For 10 crystals of two elements, we calculated cohesive energies with PBE+D3(BJ), using the unnamed code. The results are given in the following table. The mean atomic mass listed in the table is not a calculated result. It follows directly from the chemical formula.

```
crystal,structure,mean atomic mass (u),cohesive energy (eV/atom)
ZrRu,CsCl type,96,7.72
RuAl,CsCl type,64,6.25
ZrAu2,I4/mmm,162,5.33
AlPd,CsCl type,67,4.96
CoSb,NiAs type,90,4.52
MgTe,P6_3/mmc,76,3.18
SnCl,P6_3mc,77,3.13
BiTe,Fm-3m,168,3.00
Rb2S,antifluorite,68,2.75
HgF,I4/mmm,110,2.06
```

The highest cohesive energy in the table belongs to ZrRu, at 7.72 eV/atom, and the lowest to HgF, at 2.06 eV/atom. In this table, the cohesive energy and the mean atomic mass show no clear relation to each other.